## Results for crystals that contain nitrogen, density and mean nearest-neighbour distance

The table lists the density and mean nearest-neighbour distance of 8 crystals that contain nitrogen. All values were calculated with PBEsol in VASP.

| crystal | density (g/cm³) | mean nearest-neighbour distance (Å) |
|---|---|---|
| Ba6SbPN2 (P4/mmm) | 5.24 | 2.9251 |
| Sn2NO (R-3m) | 7.38 | 2.4556 |
| ZrHf5Ga2N2 (Cm) | 11.86 | 2.3331 |
| Y2In3N5 (I4/mmm) | 7.39 | 2.2964 |
| HfTaNbN3 (Imm2) | 12.66 | 2.1814 |
| ZrHfTiN3 (I4mm) | 9.09 | 2.1700 |
| NbCrWN3 (R32) | 10.60 | 2.1239 |
| YAlGaN3 (Cc) | 4.95 | 1.9565 |

For these crystals, the density cannot be told from the mean nearest-neighbour distance. No clear relation is found. A close pair in mean nearest-neighbour distance is formed by ZrHf5Ga2N2 and Y2In3N5, with 2.3331 Å and 2.2964 Å. In density they are clearly apart: 11.86 g/cm³ and 7.39 g/cm³.